Films with (001) faces, computed net spin moment per atom, mean nearest-neighbour distance and work function

Listed here are 9 films with (001) faces together with their net spin moment per atom, mean nearest-neighbour distance and work function, each calculated with PBE in CP2K 2026.2.

| crystal | crystal structure | film | net moment per atom (μB) | mean nearest-neighbour distance (Å) | work function (eV) |
|---|---|---|---|---|---|
| SrCdFeO4(001) | – | 12 Å, Cd at the surface | 0.48 | 2.08 | 4.367 |
| Mn2CdO3(001) | – | 7 Å, Mn at the surface | 1.67 | 2.27 | 3.461 |
| NbCrC2(001) | – | 9 Å, Cr at the surface | 0.48 | 2.09 | 4.620 |
| Cr5S4O6(001) | – | 7 Å, S at the surface | 0.67 | 1.89 | 5.597 |
| Sr2FeO4(001) | – | 12 Å, Sr at the surface | 0.49 | 2.11 | 2.329 |
| Co(001) | fcc | 3.5 Å | 1.83 | 2.38 | 3.086 |
| MnSe(001) | – | 10 Å, Mn at the surface | 2.33 | 2.59 | 4.183 |
| SrFePbO4(001) | – | 12 Å, Pb at the surface | 0.48 | 2.10 | 3.542 |
| ScMn2Se3(001) | – | 8 Å, Mn at the surface | 1.54 | 2.64 | 3.695 |

A larger mean nearest-neighbour distance generally goes together with a larger net spin moment per atom in this table. SrFePbO4(001) and Cr5S4O6(001) run against this tendency. SrFePbO4(001) has the larger mean nearest-neighbour distance of the two (2.10 Å against 1.89 Å), yet its net spin moment per atom is smaller (0.48 μB against 0.67 μB). The mean net spin moment per atom is 1.85 μB among the 3 crystals that contain manganese and 0.74 μB among those that do not.